Sheets that contain selenium, calculated interlayer binding energy, layer spacing and mean nearest-neighbour distance

The table lists interlayer binding energy, layer spacing and mean nearest-neighbour distance for 8 sheets that contain selenium. All values were calculated with SevenNet-l3i5+D3(BJ) in SevenNet.

```
crystal,form,binding energy of the two layers (J/m²),layer spacing (Å),mean nearest-neighbour distance (Å)
BiSbTe2Se,"parallel, Te over Te",0.21,11.148,3.0097
Bi2TeSe2,"turned 180°, Se over Se",0.21,10.958,2.9442
Sb2TeSe2,"parallel, Se over Te",0.21,10.800,2.9041
Bi2Se3,"turned 180°, Se over Se",0.20,10.666,2.9009
Sb2Te2Se,"turned 180°, Te over Sb",0.37,10.008,2.9468
MoTeSe,"turned 180°, Se over Te",0.45,6.923,2.6004
MoSe2,"turned 180°, Se over Mo",0.52,6.443,2.5323
HfSe2,"turned 180°, Se over a deeper Se",0.38,6.224,2.6708
```

BiSbTe2Se and HfSe2 mark the two ends of the layer spacing range. The value is 11.148 Å for BiSbTe2Se and 6.224 Å for HfSe2. In most cases, the crystal with the larger mean nearest-neighbour distance also has the larger layer spacing. Compare Sb2Te2Se with Sb2TeSe2. The mean nearest-neighbour distance is 2.9468 Å for Sb2Te2Se and 2.9041 Å for Sb2TeSe2. The layer spacing is 10.008 Å for Sb2Te2Se and 10.800 Å for Sb2TeSe2, so Sb2Te2Se has the smaller layer spacing despite its larger mean nearest-neighbour distance. The mean layer spacing is 10.924 Å for crystals that contain bismuth, of which there are 3. For the rest it is 8.080 Å.